Using UPET 0.3.1 at the PET-OMat-S level, I obtained the density and volume per atom of 13 crystals that contain vanadium, as listed below. I did not calculate the mean atomic mass. It is fixed by the chemical formula alone.

| crystal | structure | density (g/cm³) | mean atomic mass (u) | volume per atom (Å³) |
|---|---|---|---|---|
| Nb2VSn | Ama2 | 8.267 | 88.87 | 17.850 |
| VSn2 | Fddd | 7.791 | 96.12 | 20.487 |
| Nb5VN3 | Cm | 7.730 | 61.94 | 13.307 |
| VCo | CsCl type | 7.493 | 54.94 | 12.175 |
| V3As | Pm-3n | 7.144 | 56.94 | 13.235 |
| TaVSi4 | P2 | 6.892 | 57.37 | 13.823 |
| Zr2HfVO8 | P-4m2 | 6.768 | 44.99 | 11.039 |
| V3Se4 | C2/m | 6.165 | 66.96 | 18.037 |
| VSe | NiAs type | 6.014 | 64.96 | 17.935 |
| HfNbV2O8 | C2/m | 5.992 | 41.77 | 11.577 |
| Ti4VCN4 | R3m | 5.403 | 31.04 | 9.542 |
| LaVO4 | I4_1/amd | 4.502 | 42.31 | 15.606 |
| ScTi2V | Pmm2 | 4.463 | 47.91 | 17.823 |

Among these crystals, the density of Nb2VSn is highest, at 8.267 g/cm³, while that of ScTi2V is lowest, at 4.463 g/cm³. Crystals with a higher density mostly have a higher mean atomic mass as well. Not every pair follows this. For VCo the density is 7.493 g/cm³ and for V3Se4 it is 6.165 g/cm³, so VCo has the higher density, yet the mean atomic mass of VCo, 54.94 u, is lower than that of V3Se4, 66.96 u. I find V3Se4 less dense than VCo despite its heavier atoms. This follows from the room each atom occupies, 18.037 Å³ in V3Se4 against 12.175 Å³ in VCo. The 3 crystals that contain niobium have a mean density of 7.330 g/cm³. For the others the mean is 6.264 g/cm³.